The table below collects the calculated Fermi velocity, bulk modulus and transverse speed of sound of 14 crystals that contain copper, obtained with PBEsol in VASP.

| crystal | structure | mean Fermi velocity (×10⁵ m/s) | bulk modulus (GPa) | transverse speed of sound (km/s) |
|---|---|---|---|---|
| In2CuAg | P-6m2 | 9.91 | 79.6 | 1.348 |
| AlCuGe | half-Heusler | 7.54 | 92.0 | 1.444 |
| CuAgGe2 | P-3m1 | 9.23 | 93.5 | 1.903 |
| ScCuSn | half-Heusler | 3.94 | 95.0 | 2.992 |
| CaCuO2 | P4/mmm | 6.71 | 134.5 | 3.793 |
| AlCuRh | Pmmm | 7.08 | 139.2 | 2.796 |
| HfCu | CsCl type | 2.64 | 142.1 | 1.542 |
| AlCoCu | P3m1 | 2.58 | 148.5 | 2.940 |
| Ti2CuW | P4/mmm | 3.31 | 163.4 | 2.493 |
| Nb3Cu | Cmmm | 4.34 | 176.4 | 2.390 |
| AlNi2Cu | P4/mmm | 4.63 | 187.2 | 3.421 |
| Cu3Ir | Pmm2 | 3.76 | 210.7 | 2.098 |
| NiCu2Pt | I4/mmm | 3.18 | 211.1 | 2.160 |
| NiCu2Ru | I4/mmm | 1.85 | 211.7 | 2.531 |

At the top of the range in bulk modulus stands NiCu2Ru with 211.7 GPa, while In2CuAg, with 79.6 GPa, sits at the bottom. Where the bulk modulus is higher, the Fermi velocity is usually lower. One exception is AlNi2Cu: its bulk modulus is higher than that of HfCu (187.2 GPa against 142.1 GPa), yet its Fermi velocity, 4.63 ×10⁵ m/s, is higher than that of HfCu, 2.64 ×10⁵ m/s. Cu3Ir and AlCoCu likewise run against the tendency, since Cu3Ir combines a higher bulk modulus (210.7 GPa versus 148.5 GPa for AlCoCu) with a Fermi velocity of 3.76 ×10⁵ m/s, which is higher than the 2.58 ×10⁵ m/s found for AlCoCu. Although CuAgGe2 and ScCuSn are almost alike in bulk modulus, at 93.5 GPa and 95.0 GPa, their Fermi velocities of 9.23 ×10⁵ m/s and 3.94 ×10⁵ m/s are clearly apart.